Every value in the table below is a calculated one: tblite was used with GFN1-xTB to obtain the lattice parameter a, elastic constant C12 and maximum zone-centre phonon frequency without LO shift of 11 crystals of space group P3m1 that contain lead.

```
crystal     a (Å)  C12 (GPa)  max. phonon at Γ, no LO shift (cm⁻¹)
Ge7Pb       4.181      47.15                                 224.4
Si6GePb     4.059      48.03                                 445.6
Ge11Pb      4.142      50.45                                 229.0
Ge15Pb      4.129      50.82                                 234.1
Ge3Sn4Pb    4.395      51.84                                 233.1
Si3Ge3PbC   3.924      58.98                                 737.2
Si5Ge3PbC3  3.654      68.70                                 760.6
Ge4PbC3     3.595      78.70                                 867.2
Ge5PbC6     3.321      90.27                                 768.4
Si3PbC4     3.263     108.91                                 858.3
Si5PbC6     3.235     114.47                                 881.2
```

Crystals with a higher elastic constant C12 tend to have a higher maximum zone-centre phonon frequency without LO shift as well, although the trend is not strict. Not every pair follows this pattern. Compare Ge3Sn4Pb and Si6GePb: Ge3Sn4Pb has the higher elastic constant C12, 51.84 GPa to 48.03 GPa, and still its maximum zone-centre phonon frequency without LO shift, 233.1 cm⁻¹, is lower than the 445.6 cm⁻¹ of Si6GePb.